Computed defect formation energy and density of states near the Fermi level for a set of point defects in crystals that contain tin

Calculated values of defect formation energy and density of states near the Fermi level are given for 18 point defects in crystals that contain tin. All calculations were carried out in GPAW at the PBEsol level.

```
crystal      crystal structure                                                      defect  defect formation energy (eV)  DOS within 0.4 eV of the Fermi level (states/eV per atom)
SnGeSiC                 P6_3mc                         Si-on-Sn antisite, cell of 32 atoms                          −0.1                                                       0.11
Ge3Sn                    P-4m2        Ge vacancy (next to 2 Ge and 2 Sn), cell of 31 atoms                           1.7                                                       0.25
Si3GeSn                    R3m                  Ge vacancy (site 1 of 2), cell of 29 atoms                           3.3                                                       0.22
TaSnS2                P6_3/mmc                            O interstitial, cell of 33 atoms                          −1.9                                                       0.30
SiGe2Sn                    R3m           Ge-on-Si antisite (site 2 of 2), cell of 32 atoms                          −0.1                                                       0.09
Ca2GaSn                   Amm2                         Ga-on-Sn antisite, cell of 28 atoms                           0.7                                                       0.45
Si2GeSnC2                 P3m1  Sn-on-C antisite (next to 3 Si and 1 Sn), cell of 24 atoms                           0.5                                                       0.13
Pt10Si2SnPb               Pmmm                  Pt vacancy (site 4 of 4), cell of 27 atoms                           1.2                                                       0.24
Si2Ge3Sn                  P3m1           Sn-on-Si antisite (site 2 of 2), cell of 24 atoms                           0.1                                                       0.09
InCuSnO4                  Imma                         In-on-Cu antisite, cell of 28 atoms                          −1.6                                                       0.19
Si3Ge2SnC2                 R3m                            O interstitial, cell of 33 atoms                          −2.9                                                       0.11
Cu2AuSn3              P6_3/mmc                         Au-on-Cu antisite, cell of 36 atoms                          −0.2                                                       0.32
IrSnO4                  I4_1md                         Sn-on-Ir antisite, cell of 24 atoms                          −2.8                                                       0.32
Sn                    P6_3/mmc                           Sn interstitial, cell of 33 atoms                           1.0                                                       0.21
SiGe3Sn2                  P3m1        Ge vacancy (next to 1 Ge and 3 Si), cell of 23 atoms                           1.5                                                       0.27
Al4Cu4PdSn                  Cm                           Sn interstitial, cell of 31 atoms                           2.8                                                       0.27
Na2HgSn                  F-43m                                Hg vacancy, cell of 31 atoms                           1.0                                                       0.22
Si3Ge5Sn2                  R3m                  Sn vacancy (site 1 of 2), cell of 29 atoms                           1.0                                                       0.22
```

When the crystals are ordered by defect formation energy, the values of the density of states near the Fermi level show no clear trend. The 3 crystals that contain carbon have a mean density of states near the Fermi level of 0.12 states/eV per atom, the remaining ones a mean of 0.24 states/eV per atom.